For 14 crystals that contain cadmium, we calculated the density, maximum zone-centre phonon frequency without LO shift and shear modulus with r2SCAN, using VASP 6.6.1. The results are collected in the table below. These results say nothing about whether every crystal here can be made. Some are known only from calculations.

```
crystal,structure,density (g/cm³),"max. phonon at Γ, no LO shift (cm⁻¹)",shear modulus (GPa)
CdPt3,Cu3Au type,18.0,189,58
Cd2C,antifluorite,7.9,170,39
CdTe,rock salt,7.1,71,22
YCdPd,half-Heusler,7.0,147,19
CdHg2Te2Se,P3m1,7.0,164,13
HgCdTe2,P-4m2,6.7,143,14
HgCdTe2,P3m1,6.7,139,13
CdO,zinc blende,6.5,343,16
Cd2GeO4,I-42d,5.9,744,17
CdTe,zinc blende,5.7,137,14
CdGeAs2,I-42d,5.5,262,31
RbCdBr3,cubic perovskite,4.3,161,13
CsKCdSe2,P-4m2,4.1,142,8
K4CdAsP,R3m,2.4,335,8
```

Crystals with a higher shear modulus mostly show a higher density too, although not every pair need follow this. One exception is given by CdGeAs2 and CdHg2Te2Se: the shear modulus is higher for CdGeAs2 (31 GPa) than for CdHg2Te2Se (13 GPa), while the density is lower for CdGeAs2 (5.5 g/cm³) than for CdHg2Te2Se (7.0 g/cm³).